The table lists effective electron mass, band gap, mean nearest-neighbour distance and effective hole mass for 11 crystals that contain oxygen, calculated with LDA in GPAW 26.7.0.

```
crystal	electron mass (mₑ)	band gap (eV)	mean nearest-neighbour distance (Å)	hole mass (mₑ)
ZrSO (P2_13)	0.8	2.286	2.22	0.62
BaZr2PbO6 (Cmmm)	0.6	3.060	2.19	0.53
ZrO2 (fluorite)	0.7	3.374	2.17	0.70
Ba2ZrTiO6 (Fm-3m)	0.6	2.362	2.15	1.14
BaCaScTaO6 (F-43m)	0.5	3.086	2.15	1.23
TiSnPb2O6 (Fm-3m)	0.3	2.609	2.12	0.50
Sr2SiGeO6 (P4/mmm)	0.3	1.428	1.98	0.91
BaW2PbO8 (I-4)	1.0	3.521	1.91	2.19
LuNbO4 (I4_1/amd)	0.9	4.056	1.88	1.42
SiGeSn2O8 (Cmm2)	0.3	1.793	1.86	1.42
LuNbSi2O8 (I-4m2)	2.0	2.946	1.71	3.35
```

The mean nearest-neighbour distance ranges from 1.71 Å for LuNbSi2O8 to 2.22 Å for ZrSO. On the whole, mean nearest-neighbour distance and effective hole mass move in opposite directions here: where the mean nearest-neighbour distance is larger, the effective hole mass is mostly smaller. A departure from this pattern is seen for ZrO2 and TiSnPb2O6. Their mean nearest-neighbour distances are 2.17 Å and 2.12 Å, so ZrO2 has the larger mean nearest-neighbour distance, but the effective hole masses are 0.70 mₑ and 0.50 mₑ, so the effective hole mass of ZrO2 is larger. Band gaps calculated with LDA are usually smaller than measured ones.